Calculations with LDA in Quantum ESPRESSO 7.5 gave the bulk modulus and density of states near the Fermi level of 14 elemental crystals shown in the table.

\begin{tabular}{lrrr}
\hline
crystal & structure & bulk modulus (GPa) & DOS within 0.2 eV of the Fermi level (states/eV per atom) \\
\hline
Pt & fcc & 311 & 1.7 \\
Co & fcc & 275 & 1.1 \\
Pb & fcc & 52 & 0.5 \\
Au & fcc & 198 & 0.3 \\
Ta & bcc & 220 & 1.3 \\
Cr & bcc & 301 & 0.7 \\
Al & P6\_3/mmc & 83 & 0.4 \\
Co & hcp & 275 & 0.8 \\
Ge & diamond & 72 & 0.0 \\
Fe & fcc & 342 & 1.5 \\
Te & Pm-3m & 62 & 0.5 \\
Ti & fcc & 122 & 1.6 \\
Rh & fcc & 319 & 1.2 \\
Tl & bcc & 44 & 0.4 \\
\hline
\end{tabular}

Of all entries, Fe has the highest bulk modulus, at 342 GPa, and Tl the lowest, at 44 GPa. Density of states near the Fermi level and bulk modulus tend to rise together across the table. The tendency does not hold for Ti compared with Cr. Although Ti has the higher density of states near the Fermi level (1.6 states/eV per atom, against 0.7 states/eV per atom for Cr), its bulk modulus of 122 GPa is lower than the 301 GPa of Cr.